The table below collects the bulk modulus, density and formation energy of 19 crystals of space group I4/mmm, all of which were calculated at the PBEsol level with the unnamed plane-wave code.

| crystal | bulk modulus (GPa) | density (g/cm³) | formation energy (eV/atom) |
|---|---|---|---|
| LiNi8 | 188.22 | 8.463 | 0.0275 |
| AlCu5Hg2 | 130.86 | 11.149 | -0.0121 |
| W4Mo3 | 305.26 | 15.633 | -0.0127 |
| Au8Sn | 152.85 | 17.760 | -0.0217 |
| Ti2TaW5 | 248.89 | 15.738 | -0.0346 |
| TaW5Mo2 | 301.23 | 16.984 | -0.0512 |
| Ta2NbW5 | 276.87 | 17.523 | -0.0953 |
| AgAuSn | 99.27 | 11.889 | -0.1316 |
| Li2In5Ag | 47.97 | 6.942 | -0.1669 |
| SrVBi2 | 39.86 | 7.979 | -0.2270 |
| AlPd8 | 199.89 | 11.262 | -0.3136 |
| VCo2Si2 | 204.96 | 6.203 | -0.3990 |
| ThOs2Ge2 | 182.44 | 13.959 | -0.4516 |
| ThAl8Ni4 | 134.99 | 6.012 | -0.5624 |
| HfTa3C4 | 321.77 | 14.253 | -0.7832 |
| K2La2Si3O10 | 122.09 | 5.136 | -2.8007 |
| Na2La2Si3O10 | 156.08 | 5.192 | -2.8158 |
| NaLi4F5 | 62.40 | 2.648 | -2.8619 |
| Sr3Al2O6 | 130.56 | 4.887 | -2.9870 |

On the whole, the formation energy and the density rise together: where the formation energy is higher, the density is usually higher too. One departure from the trend concerns LiNi8 and Ta2NbW5. Although the formation energy of LiNi8 is higher, at 0.0275 eV/atom compared with -0.0953 eV/atom, its density is lower, 8.463 g/cm³ against 17.523 g/cm³. Another case runs against the tendency. Although the formation energy of Li2In5Ag (-0.1669 eV/atom) is higher than that of HfTa3C4 (-0.7832 eV/atom), its density, at 6.942 g/cm³, is lower than the 14.253 g/cm³ found for HfTa3C4. The formation energy spans the range from -2.9870 eV/atom for Sr3Al2O6 to 0.0275 eV/atom for LiNi8.